For 18 crystals of space group I4/mmm, the shear modulus and minimum optical phonon frequency were calculated with MACE-MPA-0 in MACE. The values are given below.

| crystal | shear modulus (GPa) | min. optical phonon at Γ (cm⁻¹) |
|---|---|---|
| Hf3C2N | 203.86 | 129.37 |
| V2WC3 | 152.11 | 106.06 |
| YSc2InN4 | 124.19 | 150.59 |
| Co3Ni | 115.21 | 177.37 |
| Nb2VCN2 | 95.74 | 92.74 |
| Mg4MnO5 | 91.65 | 123.65 |
| TaPt2 | 72.55 | 114.41 |
| V7Ir | 67.60 | 124.44 |
| Ta3NbRu4 | 67.24 | 67.60 |
| NiCu2Ru | 63.44 | 146.63 |
| Fe5Cu3 | 57.33 | 115.41 |
| K2SrSb2O7 | 47.76 | 92.52 |
| Sr8Sb4H2O | 27.09 | 31.89 |
| ZnCd2N2 | 25.14 | 48.34 |
| Y2InTl5 | 23.02 | 32.92 |
| ZnSn4Te5 | 18.78 | −89.09 |
| Mg3H2Cl4 | 14.93 | 50.28 |
| BaMg4 | 6.85 | 65.00 |

A higher minimum optical phonon frequency tends to go with a higher shear modulus, though not in every case. NiCu2Ru and V2WC3 run against this. NiCu2Ru has the higher minimum optical phonon frequency (146.63 cm⁻¹ against 106.06 cm⁻¹), but its shear modulus, 63.44 GPa, is lower than the 152.11 GPa of V2WC3. A mean shear modulus of 150.57 GPa is found for the 3 crystals that contain carbon, against 54.85 GPa for the rest. A negative value in the phonon frequency table is to be read as an imaginary frequency. This means the structure is not stable as given. Calculations of this kind do not show whether all of these crystals can be made. Some of them exist only on paper.